# Data for crystals of two elements: calculated density of states near the Fermi level, volume per atom, density and formation energy

The following data cover 9 crystals of two elements. For each, the table gives the density of states near the Fermi level, volume per atom, density and formation energy, calculated with LDA in GPAW.

```
crystal   structure  DOS within 0.2 eV of the Fermi level (states/eV per atom)  volume per atom (Å³)  density (g/cm³)  formation energy (eV/atom)
ZrHf      CsCl type                                                      1.602                20.756            10.79                       0.095
Au5Sn           R32                                                      0.266                17.618            17.34                      -0.074
InAu3          Pmmn                                                      0.306                17.555            16.69                      -0.166
Ag3Hg    Cu3Au type                                                      0.252                16.970            12.82                      -0.025
SrZn5        P6/mmm                                                      0.384                16.916             6.78                      -0.218
PtGe      NiAs type                                                      0.427                16.551            13.43                      -0.462
ScAg4          I4/m                                                      0.330                16.523             9.58                      -0.265
Al5Cu          Pmmm                                                      0.344                14.845             3.70                      -0.028
ZnCu           R-3m                                                      0.270                11.867             9.02                      -0.074
```

As a rule, crystals with a larger volume per atom also have a higher density, though the tendency is not strict. ZrHf and InAu3 show an exception. The volume per atom is larger for ZrHf (20.756 Å³, against 17.555 Å³ for InAu3), yet the density of ZrHf is lower: 10.79 g/cm³ against 16.69 g/cm³.

All densities here follow from one relation: the mean atomic mass over the volume per atom. If the mass is in u and the volume in Å³, the factor 1.6605 converts the result to g/cm³. The volume per atom ranges from 11.867 Å³ for ZnCu to 20.756 Å³ for ZrHf. A similar volume per atom does not guarantee a similar density. For Ag3Hg and SrZn5 the volume per atom is 16.970 Å³ and 16.916 Å³, while the density is 12.82 g/cm³ and 6.78 g/cm³.